For 15 point defects in crystals that contain gallium we computed the gap between filled and empty levels, defect formation energy and outward shift of the neighbours with r2SCAN in the unnamed plane-wave code, and the results are collected in the table.

```
crystal      crystal structure                                                                   defect  gap between filled and empty levels (eV)  defect formation energy (eV)  mean outward shift of neighbours (Å)
Al2GaN3                 Cmc2_1                                      Al-on-Ga antisite, cell of 48 atoms                                       4.0                         −1.97                                   0.0
Ga2SbAs                  P-4m2                                      Sb-on-As antisite, cell of 32 atoms                                       0.5                          0.44                                   0.1
Ga2In2SbAs3                R3m              Ga-on-As antisite (next to 3 Ga and 1 In), cell of 32 atoms                                       0.0                          1.53                                  −0.1
RbGaSbH                   P3m1                                      Ga-on-Sb antisite, cell of 36 atoms                                       0.6                          1.62                                  −0.1
GaP                zinc blende                                       P-on-Ga antisite, cell of 32 atoms                                       0.4                          2.21                                   0.1
AlGaSbP                     Cm  Sb vacancy, −1.5% biaxial strain in the (10-10) plane, cell of 35 atoms                                       0.0                          2.36                                  −0.3
Ga2Ag2Te3S                  C2                                             Ga vacancy, cell of 31 atoms                                       0.0                          2.96                                  −0.1
Ga6PN5                      Cm                                N vacancy (site 2 of 5), cell of 23 atoms                                       0.0                          3.20                                  −0.1
Ga3InAs4                  Amm2                              As vacancy (next to 4 Ga), cell of 31 atoms                                       0.0                          3.84                                   0.0
ScGaCu2O4                P-3m1                                      Ga-on-Sc antisite, cell of 32 atoms                                       1.3                          4.47                                  −0.1
Mg2Al3GaO8                R-3m                                      Ga-on-Mg antisite, cell of 28 atoms                                       0.0                          4.70                                   0.0
AlGa2N3                     Cm                                N vacancy (site 6 of 6), cell of 35 atoms                                       0.3                          5.28                                   0.0
Li3Al2GaO6                C2/m                                O vacancy (site 2 of 2), cell of 47 atoms                                       4.4                          6.42                                   0.0
LaGaO3                    Imma                                      Ga-on-La antisite, cell of 30 atoms                                       3.1                          6.66                                  −0.4
Ga3InO6                     R3                               Ga vacancy (site 1 of 3), cell of 39 atoms                                       0.4                          9.39                                   0.2
```

For this set of crystals there is no obvious connection between the gap between filled and empty levels and the outward shift of the neighbours. These are neutral defects. Their energies are taken relative to the pure elements, with which atoms are exchanged.